**Computed values for crystals that contain oxygen: volume per atom and density**

Here we have 12 crystals that contain oxygen. For each one the table gives the volume per atom and density. These are calculated values, from MS0 runs in VASP 6.6.1.

\begin{tabular}{lrrr}
\hline
crystal & structure & volume per atom (Å³) & density (g/cm³) \\
\hline
LiNbO2 & P6\_3/mmc & 9.5 & 5.790 \\
Sr2SiGeO6 & Fm-3m & 10.5 & 5.891 \\
LuGaO3 & R-3c & 10.7 & 9.046 \\
HfO2 & P4\_2/nmc & 11.0 & 10.604 \\
Si2N2O & Cmc2\_1 & 11.9 & 2.797 \\
KTaO3 & cubic perovskite & 12.8 & 6.974 \\
K2TaNbO6 & R3m & 13.0 & 5.711 \\
KNbO3 & R3m & 13.2 & 4.529 \\
As2SeO2 & I4/mmm & 14.2 & 6.112 \\
HfGeN2O & I4mm & 15.1 & 6.475 \\
Ba2ZrPbO6 & Fm-3m & 15.4 & 7.224 \\
Ba2InBiO6 & P4/mmm & 15.5 & 7.460 \\
\hline
\end{tabular}

For Ba2InBiO6 the volume per atom is 15.5 Å³. No crystal in the table goes above that. For LiNbO2 it is 9.5 Å³, and none goes below. Now compare volume per atom and density. In this table there is no clear relation between them. Remember the rule. Take the mean atomic mass in u and divide it by the volume per atom in Å³. Multiplying by 1.6605 gives the density in g/cm³. The volume per atom of Sr2SiGeO6 is 10.5 Å³. That of LuGaO3 is 10.7 Å³, almost the same. The density values are 5.891 g/cm³ and 9.046 g/cm³. These differ clearly.